Overview of the calculated mean nearest-neighbour distance and density of crystals that contain tungsten

The table reports mean nearest-neighbour distance and density for 13 crystals that contain tungsten. These values were not measured but calculated, with PET-OMat-S in UPET 0.3.1.

```
crystal    structure  mean nearest-neighbour distance (Å)  density (g/cm³)
WSbP          Cmc2_1                                2.509            10.00
IrWO5           I4mm                                1.877             5.97
BaCaW2O8         I-4                                1.962             5.94
ZrCuWO6       P4_2nm                                1.977             6.63
WO3          P-42_1m                                1.924             6.71
WMoTeO9         P2/m                                1.915             5.01
BaCaCoWO6      F-43m                                2.144             6.50
ZrWSi4          Amm2                                2.570             6.96
TaWN2           Imm2                                2.207            15.27
TiWO5           I4mm                                1.877             4.10
WMo7N8         P-6m2                                2.162             9.92
V2Ir9W           R3m                                2.680            19.49
W2Te           P-3m1                                2.720            14.69
```

Values of the density range from 4.10 g/cm³ for TiWO5 to 19.49 g/cm³ for V2Ir9W. Crystals with a larger mean nearest-neighbour distance tend to have a higher density as well. Counter to the trend, BaCaCoWO6 shows a density of 6.50 g/cm³, which is lower than the 6.71 g/cm³ found for WO3, even though BaCaCoWO6 has the larger mean nearest-neighbour distance (2.144 Å against 1.924 Å). A further exception is given by ZrWSi4 and TaWN2: ZrWSi4 has the larger mean nearest-neighbour distance (2.570 Å against 2.207 Å), yet its density of 6.96 g/cm³ is lower than that of TaWN2 (15.27 g/cm³).